**Calculated gap between filled and empty levels and maximum atomic spin moment of point defects in crystals that contain germanium**

The table below gives the gap between filled and empty levels and maximum atomic spin moment of 6 point defects in crystals that contain germanium. All values come from LDA calculations carried out in the unnamed code.

```
crystal,crystal structure,defect,gap between filled and empty levels (eV),max. spin moment of an atom (μB)
ZrSiGe2O8,C2/m,"Bi-doped, cell of 48 atoms",0.037,0.1
ZrGeO4,F222,"As-doped, +1.5% biaxial strain in the (110) plane, cell of 30 atoms",0.376,0.3
Si5GeN8,I-4,"Si vacancy (site 1 of 2), cell of 55 atoms",0.240,0.4
Ba3GeO5,I4/mcm,"Ba vacancy (8-fold site), cell of 35 atoms",0.000,0.5
SiGe3,C2/m,"Mn-doped, cell of 48 atoms",0.000,2.7
ZnCu2GeSe4,I-4,25% Mn,0.000,3.5
```

On the whole, the maximum atomic spin moment falls as the gap between filled and empty levels rises, although the trend admits exceptions. As-doped ZrGeO4 and Bi-doped ZrSiGe2O8 depart from the trend. With a gap between filled and empty levels of 0.376 eV, As-doped ZrGeO4 exceeds Bi-doped ZrSiGe2O8 (0.037 eV), yet the maximum atomic spin moment of As-doped ZrGeO4, 0.3 μB, is larger than that of Bi-doped ZrSiGe2O8, 0.1 μB. The 3 crystals that contain oxygen have a mean maximum atomic spin moment of 0.3 μB, the others one of 2.2 μB. Among these crystals, ZnCu2GeSe4 with 25% Mn has the largest maximum atomic spin moment, 3.5 μB, and Bi-doped ZrSiGe2O8 the smallest, 0.1 μB.